## Computed elastic constant C13, elastic constant C33 and bulk modulus of crystals of space group P4/nmm that contain sulfur

Here we turn to 11 crystals of space group P4/nmm that contain sulfur. Their elastic constant C13, elastic constant C33 and bulk modulus, as listed in the table, come from calculations with PET-OMAD-S performed in UPET 0.3.1. The column for mean atomic mass stands apart from the others, being derived from the formula rather than calculated.

```
crystal	mean atomic mass (u)	C13 (GPa)	C33 (GPa)	bulk modulus (GPa)
CsKS	68.02	14.97	30.5	17.80
CsLiS	57.30	14.34	26.3	21.73
WS3	70.00	8.54	10.2	23.78
RbLiS	41.49	16.67	38.5	26.21
KLiS	26.03	19.63	44.4	29.01
NaLiS	20.66	22.48	68.3	35.63
BaAgSF	74.06	41.54	73.5	56.52
BaCuSF	62.98	47.52	98.2	63.96
ZrSiS	50.46	73.87	216.2	130.58
HfGeS	94.39	72.91	251.9	131.75
HfSiS	79.55	78.58	234.9	136.42
```

- Within this set, HfGeS shows the highest elastic constant C33 and WS3 the lowest.
- A higher elastic constant C33 generally goes along with a higher elastic constant C13 in this table.
- A comparison of HfGeS with ZrSiS runs the other way. With 251.9 GPa against 216.2 GPa, the elastic constant C33 of HfGeS is higher, while its elastic constant C13, 72.91 GPa against 73.87 GPa, is lower.
- Splitting the table, one finds a mean elastic constant C33 of 44.4 GPa among the 4 crystals that contain lithium and of 130.8 GPa among the others.